### Calculated values of mean nearest-neighbour distance and effective electron mass for crystals that contain bismuth

Using rSCAN in VASP, we calculate the mean nearest-neighbour distance and effective electron mass for each of 13 crystals that contain bismuth. The table shows the values.

```
crystal          structure  mean nearest-neighbour distance (Å)  electron mass (mₑ)
Rb2NbBiO6            Fm-3m                                 2.21               0.235
BiTeF               P6_3mc                                 2.70               0.298
BaCa2PbBiSbS          I4mm                                 2.92               0.318
Ta4Fe4BiSb3          P-43m                                 2.56               0.363
Ta2Fe2BiSb           P-4m2                                 2.58               0.375
LiBiO3                 R-3                                 2.10               0.382
TaFeBi        half-Heusler                                 2.61               0.383
GaInBi2O6            P-6m2                                 2.09               0.401
Ag6BiPS6                R3                                 2.37               0.432
Li2BiSbO6               R3                                 2.02               0.494
TaPb2BiO6             Amm2                                 2.07               0.547
SnPbBi2O6              R-3                                 2.17               0.662
AlBiO3                 R3m                                 2.06               1.212
```

The effective electron mass tends to fall as the mean nearest-neighbour distance rises: where the mean nearest-neighbour distance is larger, the effective electron mass is mostly smaller. TaFeBi and Rb2NbBiO6 go against this tendency. The mean nearest-neighbour distance of TaFeBi is larger (2.61 Å against 2.21 Å), yet its effective electron mass is larger (0.383 mₑ against 0.235 mₑ). The comparison of Ag6BiPS6 with LiBiO3 gives a further exception. Although Ag6BiPS6 has the larger mean nearest-neighbour distance, with 2.37 Å against 2.10 Å, its effective electron mass (0.432 mₑ) is larger than the value for LiBiO3 (0.382 mₑ). The mean nearest-neighbour distance of GaInBi2O6 is 2.09 Å and that of AlBiO3 is 2.06 Å, almost the same, yet the effective electron mass differs clearly, 0.401 mₑ against 1.212 mₑ. The mean nearest-neighbour distance is largest for BaCa2PbBiSbS, at 2.92 Å, and smallest for Li2BiSbO6, at 2.02 Å.